# Young's modulus, formation energy and maximum zone-centre phonon frequency without LO shift for a set of crystals that contain bismuth

The Young's modulus, formation energy and maximum zone-centre phonon frequency without LO shift in the following table are calculated values. They were obtained with PET-OMat-S in UPET for 14 crystals that contain bismuth. Unlike the other columns, the mean atomic mass comes straight from the formula and not from the calculations.

| crystal | Young's modulus (GPa) | formation energy (eV/atom) | mean atomic mass (u) | max. phonon at Γ, no LO shift (cm⁻¹) |
|---|---|---|---|---|
| TaNbBi2 (Cm) | 86 | 0.501 | 173 | 198 |
| FeBiTe3 (cubic perovskite) | 22 | 0.277 | 130 | 218 |
| AlGaBi2 (P3m1) | 50 | 0.081 | 129 | 263 |
| Be3BiN (Pmmm) | 110 | 0.027 | 50 | 845 |
| AlFe6BiN2 (Fm-3m) | 146 | 0.016 | 60 | 566 |
| GeBiSbTe4 (P2/m) | 34 | 0.004 | 131 | 169 |
| GaIn3Bi2Sb2 (Cm) | 42 | −0.032 | 134 | 183 |
| Ga5Bi2Sb3 (R3m) | 59 | −0.060 | 113 | 204 |
| In2Au2Bi (P3m1) | 16 | −0.125 | 167 | 127 |
| AlGaBiP (P3m1) | 56 | −0.126 | 84 | 345 |
| NiRhBiAs (P3m1) | 62 | −0.130 | 111 | 236 |
| Cd2BiAsSe6 (P31m) | 17 | −0.179 | 98 | 252 |
| Lu3CoPt2Bi3 (Imm2) | 123 | −0.777 | 178 | 167 |
| Ca2BiBr (P-6m2) | 13 | −1.226 | 92 | 224 |

Crystals with a higher maximum zone-centre phonon frequency without LO shift tend to have a lower mean atomic mass. Not every pair fits. Take AlGaBi2 (maximum zone-centre phonon frequency without LO shift 263 cm⁻¹, mean atomic mass 129 u) and Ca2BiBr (maximum zone-centre phonon frequency without LO shift 224 cm⁻¹, mean atomic mass 92 u): AlGaBi2 has the higher maximum zone-centre phonon frequency without LO shift, yet its mean atomic mass is higher. TaNbBi2 is another exception. Its maximum zone-centre phonon frequency without LO shift of 198 cm⁻¹ is higher than the value of 169 cm⁻¹ for GeBiSbTe4, yet its mean atomic mass, 173 u, is higher than that of GeBiSbTe4 (131 u). With 845 cm⁻¹, the maximum zone-centre phonon frequency without LO shift of Be3BiN is the highest in this table. The maximum zone-centre phonon frequency without LO shift of In2Au2Bi, 127 cm⁻¹, is the lowest.